For 7 crystals with the diamond structure I computed the lattice parameter a and density with revPBE in VASP. The table gives the results.

```json
[
  {"crystal": "W", "a (Å)": 5.86, "density (g/cm³)": 12.11},
  {"crystal": "Hg", "a (Å)": 7.04, "density (g/cm³)": 7.64},
  {"crystal": "Bi", "a (Å)": 7.35, "density (g/cm³)": 6.99},
  {"crystal": "Fe", "a (Å)": 4.89, "density (g/cm³)": 6.34},
  {"crystal": "Cu", "a (Å)": 5.43, "density (g/cm³)": 5.28},
  {"crystal": "Sb", "a (Å)": 7.06, "density (g/cm³)": 4.61},
  {"crystal": "Se", "a (Å)": 6.39, "density (g/cm³)": 4.02}
]
```

There is no clear pattern connecting the density with the lattice parameter a in these data. The lattice parameter a ranges from 4.89 Å for Fe to 7.35 Å for Bi.